The table covers 9 hydrogen interstitials. Its columns give the maximum gap near the Fermi level and defect formation energy, as calculated with PBE in VASP.

```
crystal      crystal structure                            defect  max. gap near the Fermi level (eV)  defect formation energy (eV)
YScInN3                   P3m1  H interstitial, cell of 25 atoms                                 0.9                         1.202
HfCdO3                      Cm  H interstitial, cell of 31 atoms                                 1.9                         1.336
Al6GaBN8                 P-42m  H interstitial, cell of 33 atoms                                 2.4                         1.670
Al4GaAs5                   R3m  H interstitial, cell of 31 atoms                                 1.1                         1.716
Al3Ga3As2P4               Pmm2  H interstitial, cell of 25 atoms                                 1.0                         1.738
Ga3InP4                    R3m  H interstitial, cell of 33 atoms                                 0.9                         1.816
Si5SnC6                   P3m1  H interstitial, cell of 37 atoms                                 1.2                         2.208
Zr3HfO8                  I-42m  H interstitial, cell of 25 atoms                                 3.7                         2.657
ZnAl2O4                 spinel  H interstitial, cell of 29 atoms                                 1.1                         2.928
```

Among these crystals, the defect formation energy is highest for the H interstitial in ZnAl2O4 and lowest for the H interstitial in YScInN3. The values are 2.928 eV and 1.202 eV. No clear link between the defect formation energy and the maximum gap near the Fermi level appears in these data. The 3 crystals that contain oxygen have a mean defect formation energy of 2.307 eV. The others have a mean of 1.725 eV. The defect energies assume neutral defects. Atoms are exchanged with the pure elements.